### Electron affinity and minimum direct gap of films that contain oxygen

This table gives calculated values of the electron affinity and minimum direct gap for 7 films that contain oxygen, obtained with BLYP in VASP. The structures used here come from an earlier relaxation with PBE.

| crystal | crystal structure | film | electron affinity (eV) | minimum direct gap (eV) |
|---|---|---|---|---|
| HfGeO4(100) | Cmmm | 9.9 Å | 6.933 | 0.603 |
| In2Ge2O7(110) | C2/m | 15.9 Å | 5.798 | 1.627 |
| MgZnO2(11-20) | P3m1 | 9.9 Å | 3.490 | 2.143 |
| AgReO4(001) | I4_1/a | 5.8 Å | 4.966 | 2.454 |
| SiO2(0001) | P3_121 | 5.5 Å | 4.826 | 3.422 |
| ZrO2(100) | Pca2_1 | 10.6 Å | 3.210 | 3.742 |
| CO2(001) | P4_12_12 | 4.2 Å | 3.756 | 5.326 |

Crystals with a larger minimum direct gap tend to have a smaller electron affinity. Compare SiO2(0001) (minimum direct gap 3.422 eV, electron affinity 4.826 eV) with MgZnO2(11-20) (minimum direct gap 2.143 eV, electron affinity 3.490 eV). The minimum direct gap is larger for SiO2(0001), but the electron affinity is larger, contrary to the tendency. CO2(001) has the largest minimum direct gap in the table (5.326 eV). The smallest minimum direct gap is found for HfGeO4(100) (0.603 eV).